For 7 crystals of space group R-3c, the densities were computed at the PBE level with the unnamed plane-wave code. The values are given in the table. The mean atomic mass in the table was obtained directly from the formula and not from the calculations.

```
crystal,mean atomic mass (u),density (g/cm³)
Pb3Se,175,9.1
Nb3Br2,88,7.6
Ge3As2,74,5.3
Cd2P3,64,4.9
Ge2S3,48,3.9
BeCdS3,44,4.2
V2O3,30,5.1
```

- The calculations placed Pb3Se at the top of the range in density, with 9.1 g/cm³, and Ge2S3 at the bottom, with 3.9 g/cm³.
- The data showed a general tendency for the mean atomic mass to be higher where the density was higher.
- One deviation concerned V2O3 and Ge2S3. Although V2O3 had the higher density, with 5.1 g/cm³ against 3.9 g/cm³, its mean atomic mass (30 u) was lower than that of Ge2S3 (48 u).
- Density is the mean atomic mass divided by the volume per atom. For Ge2S3, the volume per atom of 20.3 Å³, against 9.7 Å³ for V2O3, was large enough to make it the less dense crystal even though its atoms were heavier.